For 13 crystals of space group I4/mmm, we calculated the volume per atom, density and density of states near the Fermi level with PBEsol in VASP 6.6.1, and the results are gathered in the table below.

\begin{tabular}{lrrr}
\hline
crystal & volume per atom (Å³) & density (g/cm³) & DOS within 0.2 eV of the Fermi level (states/eV per atom) \\
\hline
CuPt8 & 14.65 & 20.456 & 1.3 \\
Hf2WC3 & 11.43 & 13.970 & 0.3 \\
TaPd3 & 14.93 & 13.912 & 0.4 \\
CdHg2 & 22.46 & 12.656 & 0.3 \\
CuPd3 & 13.83 & 11.489 & 1.3 \\
AgPb3 & 26.59 & 11.387 & 0.4 \\
Cu3Pd & 12.23 & 10.084 & 0.3 \\
BaRh2Bi2 & 25.43 & 9.941 & 0.8 \\
W2MoSi6 & 13.35 & 8.735 & 0.1 \\
TiGa5Fe2 & 13.60 & 7.758 & 0.9 \\
V7Cu & 12.78 & 6.823 & 1.2 \\
Ti4AlSi3 & 14.34 & 4.382 & 0.6 \\
Mg & 22.47 & 1.796 & 0.4 \\
\hline
\end{tabular}

Knowing the density of states near the Fermi level of a crystal here tells us little about its volume per atom. For the 4 crystals that contain copper, the mean density of states near the Fermi level comes to 1.0 states/eV per atom. The remaining crystals average 0.5 states/eV per atom.